The surface energy and mean nearest-neighbour distance of films that contain zirconium from calculations

This table gives calculated surface energy and mean nearest-neighbour distance for 16 films that contain zirconium. All values come from PET-OMat-S calculations that we run in UPET.

| crystal | crystal structure | film | surface energy (J/m²) | mean nearest-neighbour distance (Å) |
|---|---|---|---|---|
| ZrHfC2(11-20) | R-3m | 9.9 Å | 3.15 | 2.221 |
| ZrTaC2(11-20) | R-3m | 6.4 Å | 3.00 | 2.118 |
| ZrTiC2(11-20) | R-3m | 6.4 Å | 2.95 | 2.072 |
| ZrNb3C2N2(11-20) | P3m1 | 7.7 Å | 2.58 | 2.125 |
| ZrRuSi2(010) | Pmc2_1 | 21.2 Å | 2.14 | 2.506 |
| Zr2SiC(010) | Pmc2_1 | 15.1 Å | 1.90 | 2.357 |
| ZrHf(11-20) | WC type | 6.4 Å | 1.76 | 3.042 |
| Zr2Ni(101) | I4/mcm | 8.0 Å | 1.63 | 2.614 |
| ZrNi4As2(001) | P4_2/mnm | 9.3 Å | 1.60 | 2.402 |
| ZrTi5N6(100) | C2/m | 19.2 Å | 1.36 | 2.103 |
| Zr2AlN3(001) | I4/mmm | 20.0 Å | 1.19 | 2.095 |
| Zr2NbN3(010) | Immm | 4.5 Å | 1.13 | 2.209 |
| ZrTiO4(010) | P2_12_12 | 7.7 Å | 1.11 | 1.927 |
| Zr2Ti2VN5(010) | Immm | 4.4 Å | 1.10 | 2.083 |
| ZrSeO(100) | P4/nmm | 9.1 Å | 0.82 | 2.365 |
| ZrTiS2(110) | P4mm | 7.4 Å | 0.50 | 2.458 |

- At 3.15 J/m², the surface energy of ZrHfC2(11-20) is the highest surface energy in the table. The lowest surface energy belongs to ZrTiS2(110), with 0.50 J/m².
- We find no clear connection between the surface energy and the mean nearest-neighbour distance of these crystals.
- For the surface energy, we find a mean of 2.72 J/m² among the 5 crystals that contain carbon and a mean of 1.30 J/m² among the others.